**Mean nearest-neighbour distance and formation energy across crystals that contain oxygen**

I ran MACE-MPA-0 calculations in MACE on 10 crystals that contain oxygen, and the table below collects their mean nearest-neighbour distance and formation energy. Mean atomic masses come from the chemical formulas and are not part of the computed results.

| crystal | structure | mean atomic mass (u) | mean nearest-neighbour distance (Å) | formation energy (eV/atom) |
|---|---|---|---|---|
| YNbSi2O8 | I-4 | 30.50 | 1.7522 | −2.95 |
| NbGaO4 | P2/c | 37.77 | 1.9509 | −2.42 |
| Sr2RuBiO6 | Fm-3m | 58.13 | 2.2070 | −1.89 |
| GaAgSO | R3m | 56.41 | 2.3317 | −0.64 |
| LuSc2AlO6 | P4/mmm | 38.79 | 2.0291 | −2.68 |
| KAlSnO4 | P31c | 35.54 | 1.9639 | −2.25 |
| Hf2Ge2TeO | P4mm | 107.64 | 2.6189 | −0.92 |
| InSbS2O2 | Cmmm | 55.45 | 2.2217 | −0.82 |
| SrLaTaZnO6 | F-43m | 56.89 | 2.1626 | −2.89 |
| Li2TiGeO5 | P4/nmm | 23.82 | 1.8278 | −2.48 |

Of all entries, Hf2Ge2TeO shows the largest mean nearest-neighbour distance, 2.6189 Å. At the other end is YNbSi2O8, with 1.7522 Å. On the whole, the mean atomic mass follows the mean nearest-neighbour distance: a larger mean nearest-neighbour distance mostly comes with a higher mean atomic mass.

Compare GaAgSO with Sr2RuBiO6: GaAgSO has the larger mean nearest-neighbour distance (2.3317 Å versus 2.2070 Å), but a mean atomic mass (56.41 u) that is lower than that of Sr2RuBiO6 (58.13 u). InSbS2O2 compared with SrLaTaZnO6 is a further case. Its mean nearest-neighbour distance is larger (2.2217 Å vs. 2.1626 Å), and its mean atomic mass is nevertheless lower (55.45 u vs. 56.89 u).